The table below contains 18 films that contain germanium. For each of them it gives the surface energy, mean nearest-neighbour distance and work function, which were calculated with PBE using VASP 6.6.1.

| crystal | crystal structure | film | surface energy (J/m²) | mean nearest-neighbour distance (Å) | work function (eV) |
|---|---|---|---|---|---|
| NiRuSiGe(001) | P2_1 | 9.5 Å | 1.53 | 2.3741 | 4.7 |
| NiGe(100) | Pnma | 13.5 Å | 1.71 | 2.3674 | 4.6 |
| YTlGe(010) | Cmcm | 5.2 Å | 0.91 | 3.0387 | 3.7 |
| Pt2SiGe(010) | Pmc2_1 | 12.2 Å | 1.60 | 2.4227 | 4.6 |
| HfPtGe2(100) | Pmn2_1 | 5.8 Å | 1.27 | 2.6107 | 4.3 |
| W2Si3Ge(001) | Imma | 8.0 Å | 2.05 | 2.5563 | 4.4 |
| TiPdGe(10-10) | P-62m | 9.6 Å | 1.69 | 2.5680 | 4.4 |
| NiPdGe(100) | P4/nmm | 9.1 Å | 1.43 | 2.4119 | 4.6 |
| Si2GeC(11-20) | R3m | 6.8 Å | 0.55 | 2.0077 | 4.5 |
| PdGe(010) | Pnma | 7.1 Å | 1.05 | 2.4862 | 4.4 |
| ZrHfGe2(100) | Pmmn | 4.0 Å | 1.57 | 2.7601 | 3.6 |
| HfVGe(001) | I4/mmm | 7.2 Å | 1.81 | 2.6472 | 3.2 |
| SrAlGe(11-20) | P-6m2 | 8.7 Å | 0.78 | 2.7862 | 3.7 |
| LaCo2SiGe(100) | I4mm | 6.0 Å | 1.57 | 2.3912 | 3.8 |
| TiPtGe2(010) | Pmc2_1 | 19.4 Å | 1.25 | 2.5594 | 4.8 |
| ZrTiSi2Ge2(100) | C2 | 6.6 Å | 1.50 | 2.5957 | 4.1 |
| Ni2Ge(10-10) | P6_3/mmc | 10.5 Å | 1.53 | 2.3816 | 4.8 |
| MnGe(001) | P2_13 | 7.1 Å | 1.29 | 2.4533 | 4.3 |

In most cases, a crystal whose mean nearest-neighbour distance is larger has a work function that is smaller, although there are exceptions. Compare TiPtGe2(010) with LaCo2SiGe(100). Although TiPtGe2(010) has the larger mean nearest-neighbour distance (2.5594 Å, against 2.3912 Å for LaCo2SiGe(100)), its work function of 4.8 eV is larger than the 3.8 eV of LaCo2SiGe(100).